## Table of change in volume per atom, density of states near the Fermi level and distance to the site's neighbours for point defects in crystals that contain hafnium

Here I collect 14 point defects in crystals that contain hafnium and give their change in volume per atom, density of states near the Fermi level and distance to the site's neighbours, each calculated with PBEsol using VASP.

```
crystal	crystal structure	defect	change in volume (%)	DOS within 0.4 eV of the Fermi level (states/eV per atom)	mean distance to neighbours (Å)
HfPtSi2	Pmn2_1	Ge-doped, cell of 32 atoms	0.6	0.35	2.699
HfZn2	cubic Laves	Mo-doped, cell of 24 atoms	-1.9	0.85	2.969
Zr3HfN4	Cmmm	Ti-doped, cell of 32 atoms	-0.9	0.33	2.217
ScHf5	P-62m	Nb-doped, cell of 36 atoms	-0.6	0.87	3.103
Hf2SiC	Imm2	12.5% Sn	2.2	0.62	2.373
HfTi4VN6	P3m1	16.7% O	1.2	0.47	2.203
Zr3HfCN3	I4mm	16.7% O	0.2	0.28	2.352
ZrHfTiN3	Imm2	S-doped, cell of 30 atoms	3.3	0.39	2.435
Hf5Nb3C8	P4/mmm	12.5% P	5.7	0.27	2.400
Hf5CN4	R-3m	25% O	0.2	0.31	2.312
SrHfB2C2	P-3m1	N-doped, cell of 24 atoms	-0.1	0.23	1.731
Hf2TiN3	I4/mmm	Sn-doped, cell of 30 atoms	0.9	0.35	2.204
Zr2Hf3C5	R-3m	16.7% Sc	-0.2	0.17	2.336
Hf2Mo2C3	R3m	Nb-doped, cell of 28 atoms	0.8	0.45	2.163
```

In this table I see no clear relation between the distance to the site's neighbours and the change in volume per atom. The largest change in volume per atom in the table belongs to Hf5Nb3C8 with 12.5% P, at 5.7 %, and the smallest to Mo-doped HfZn2, at -1.9 %.